### Maximum shift of a host atom, defect formation energy and outward shift of the neighbours for a set of point defects in crystals that contain tin

For each of 12 point defects in crystals that contain tin, the table shows the maximum shift of a host atom, defect formation energy and outward shift of the neighbours. These figures were computed with LDA, using VASP.

| crystal | crystal structure | defect | max. shift of a host atom (Å) | defect formation energy (eV) | mean outward shift of neighbours (Å) |
|---|---|---|---|---|---|
| Sn3Se5S | P3m1 | S vacancy, cell of 35 atoms | 0.7 | 1.5 | 0.04 |
| Ta3SnS6 | P6_3/mcm | Ta-on-Sn antisite, cell of 40 atoms | 0.5 | -0.5 | -0.37 |
| Ge3Sn | P3m1 | Ge vacancy (next to 1 Ge and 3 Sn), cell of 35 atoms | 0.5 | 1.0 | -0.46 |
| Si4SnC5 | Cm | C-on-Si antisite (site 1 of 4), cell of 30 atoms | 0.2 | 3.9 | -0.23 |
| ZrHfNi2Sn2 | R3m | Zr-on-Ni antisite (next to 1 Hf, 4 Sn and 3 Zr), cell of 24 atoms | 0.2 | 6.2 | 0.15 |
| Zn2GeSnO6 | R3 | Ge-on-Sn antisite, cell of 40 atoms | 0.2 | -0.3 | -0.13 |
| ZrSnTe | P4/nmm | Te-on-Zr antisite, cell of 24 atoms | 0.2 | 3.9 | 0.10 |
| Li7Sn2 | Cmmm | Li-on-Sn antisite (next to 13 Li and 1 Sn), cell of 36 atoms | 0.1 | 2.2 | 0.07 |
| RbKSn2O3 | R-3m | Rb vacancy, cell of 27 atoms | 0.1 | 3.1 | 0.12 |
| Mg2Sn | antifluorite | Mg vacancy, cell of 23 atoms | 0.1 | 1.3 | -0.03 |
| Si3Ge4Sn | P-43m | Si-on-Ge antisite, cell of 32 atoms | 0.0 | 0.0 | -0.04 |
| HfSn2Se2S4 | P3m1 | Se-on-Sn antisite (next to 3 S and 3 Se), cell of 36 atoms | 0.0 | 1.6 | -0.03 |

- Crystals with a larger outward shift of the neighbours tend to have a higher defect formation energy as well.
- Not every crystal fits. The S vacancy in Sn3Se5S has the larger outward shift of the neighbours (0.04 Å, against -0.23 Å for the C-on-Si antisite in Si4SnC5) but the lower defect formation energy (1.5 eV, against 3.9 eV).
- Splitting the table helps here. The 3 crystals that contain germanium have a mean outward shift of the neighbours of -0.21 Å, the others one of -0.02 Å.

Defect energies are for neutral defects, with atoms exchanged with the pure elements.